The following table holds calculated mean nearest-neighbour distance and Debye temperature for 11 crystals that contain selenium. The calculations used PBEsol and were run in the unnamed code.

```
crystal	structure	mean nearest-neighbour distance (Å)	elastic Debye temperature (K)
Cd3Te2Se	P3m1	2.72	165.98
ZnAg2GeTe2Se2	P1	2.52	191.23
MgCd5Se3S3	P3m1	2.54	207.23
ZnHgSeS	Pmm2	2.42	208.50
CaMg5Se6	Cm	2.58	212.13
HfGeSe4	I4_1/a	2.49	232.36
Be2Cd2Te3Se	C2	2.42	236.08
Zn2TeSe	R3m	2.49	244.73
TlCu2BSe4	I-4	2.24	248.67
Sc2Se3	Immm	2.67	311.83
MgVSe2	C2/m	2.63	357.14
```

The highest Debye temperature in the table belongs to MgVSe2, the lowest Debye temperature to Cd3Te2Se. Between mean nearest-neighbour distance and Debye temperature, the values in the table reveal no clear connection. Among the crystals, 3 contain cadmium. Their Debye temperatures average 203.10 K, those of the others 250.82 K.